Calculated mean nearest-neighbour distance, density of states near the Fermi level and minimum optical phonon frequency of crystals of two elements

The following table gives the mean nearest-neighbour distance, density of states near the Fermi level and minimum optical phonon frequency of 10 crystals of two elements, as calculated in the unnamed plane-wave code with PBEsol.

\begin{tabular}{lrrr}
\hline
crystal & mean nearest-neighbour distance (Å) & DOS within 0.2 eV of the Fermi level (states/eV per atom) & min. optical phonon at Γ (cm⁻¹) \\
\hline
Rh3Si2 (P-3m1) & 2.3984 & 0.237 & 175.4 \\
Co2W (cubic Laves) & 2.4431 & 1.598 & -78.5 \\
Re3Ge (Pm-3n) & 2.5131 & 0.921 & -64.5 \\
Mg3S2 (R32) & 2.5456 & 0.438 & 41.2 \\
VAl3 (I4/mmm) & 2.6433 & 0.206 & 221.0 \\
Al3W (I4/mmm) & 2.6952 & 0.668 & 187.3 \\
PaIr3 (Cu3Au type) & 2.8549 & 0.466 & 130.4 \\
AlIn3 (P4/mmm) & 3.1155 & 0.475 & 37.7 \\
ZrHf (WC type) & 3.1259 & 0.907 & 79.7 \\
Ca3In (Fm-3m) & 3.4333 & 0.689 & 84.8 \\
\hline
\end{tabular}

The highest minimum optical phonon frequency in the table belongs to VAl3 (221.0 cm⁻¹), and the lowest belongs to Co2W (-78.5 cm⁻¹). The density of states near the Fermi level and the minimum optical phonon frequency mostly move in opposite directions. A crystal with a higher density of states near the Fermi level usually has a lower minimum optical phonon frequency. One exception: Al3W has a higher density of states near the Fermi level than Mg3S2 (0.668 states/eV per atom against 0.438 states/eV per atom), while the minimum optical phonon frequency of Al3W is higher (187.3 cm⁻¹ against 41.2 cm⁻¹).

In the phonon table, a negative frequency stands for an imaginary frequency. Where one appears, the structure is not stable in this form.